Surface energy and mean nearest-neighbour distance for films that contain tungsten

This table holds calculated surface energy and mean nearest-neighbour distance of 10 films that contain tungsten. Method: PBEsol, program: VASP.

| crystal | crystal structure | film | surface energy (J/m²) | mean nearest-neighbour distance (Å) |
|---|---|---|---|---|
| NiPtW(010) | Imm2 | 5.6 Å | 3.4 | 2.568 |
| TaWMo(010) | Fmm2 | 4.5 Å | 3.1 | 2.601 |
| IrW(100) | Pmma | 13.3 Å | 3.0 | 2.656 |
| TaWMo2Si8(010) | Cmm2 | 11.8 Å | 2.5 | 2.543 |
| W6C5(110) | C2/m | 8.7 Å | 2.4 | 2.024 |
| W3Si4Ge2(010) | Fmm2 | 13.8 Å | 2.2 | 2.554 |
| WMoN2(11-20) | P3m1 | 8.7 Å | 1.5 | 1.981 |
| WSbP(010) | Cmc2_1 | 18.1 Å | 1.2 | 2.470 |
| TiWO4(010) | Cmmm | 10.3 Å | 0.9 | 1.934 |
| RhWS2O2(010) | Cmmm | 12.0 Å | 0.7 | 2.109 |

IrW(100) has the largest mean nearest-neighbour distance in the table, 2.656 Å, and TiWO4(010) the smallest, 1.934 Å. A larger mean nearest-neighbour distance is mostly found in crystals whose surface energy is higher. An exception: NiPtW(010) has a higher surface energy than IrW(100) (3.4 J/m² against 3.0 J/m²), while its mean nearest-neighbour distance is smaller (2.568 Å against 2.656 Å).